SIESTA was used to calculate the density, Debye temperature and lattice parameter a of 8 crystals of space group P3m1 with WC, and the results were entered in the table.

\begin{tabular}{lrrr}
\hline
crystal & density (g/cm³) & elastic Debye temperature (K) & a (Å) \\
\hline
B2SbAs & 5.63 & 543.31 & 3.555 \\
CuAsS2 & 4.64 & 339.18 & 3.698 \\
Zn3CdSeS3 & 4.65 & 266.23 & 3.914 \\
Ga2AsP & 4.68 & 373.06 & 3.936 \\
Ga2SbAs & 5.33 & 275.30 & 4.186 \\
CdHgSeS & 6.44 & 155.52 & 4.268 \\
MgHgSe2 & 5.61 & 161.79 & 4.337 \\
MgHgTe2 & 5.72 & 143.24 & 4.632 \\
\hline
\end{tabular}

B2SbAs showed the highest Debye temperature in the table (543.31 K), while the lowest Debye temperature, 143.24 K, was found for MgHgTe2. The table showed a tendency for crystals of larger lattice parameter a to have a lower Debye temperature. The tendency did not hold for Ga2AsP and CuAsS2. With a larger lattice parameter a (3.936 Å against 3.698 Å), Ga2AsP nevertheless had the higher Debye temperature of the two (373.06 K against 339.18 K).